For 6 crystals of space group P-6m2, the table gives the elastic constant C11, mean nearest-neighbour distance, elastic constant C12 and formation energy as calculated with PET-OMat-S. The calculations were run in UPET.

| crystal | C11 (GPa) | mean nearest-neighbour distance (Å) | C12 (GPa) | formation energy (eV/atom) |
|---|---|---|---|---|
| In2Ag3Au3 | 109 | 2.969 | 78.62 | -0.1151 |
| GdYN2 | 162 | 2.340 | 129.51 | -1.6212 |
| FePd9 | 218 | 2.725 | 140.64 | -0.0059 |
| NiRh5 | 379 | 2.644 | 155.77 | 0.0581 |
| TaNi6W | 388 | 2.526 | 190.83 | -0.1828 |
| WMo2C3 | 643 | 2.201 | 193.39 | -0.2036 |

The highest elastic constant C12 in the table belongs to WMo2C3 (193.39 GPa), and the lowest to In2Ag3Au3 (78.62 GPa). Without exception, each crystal holds the same place in the order by elastic constant C11 as in the order by elastic constant C12.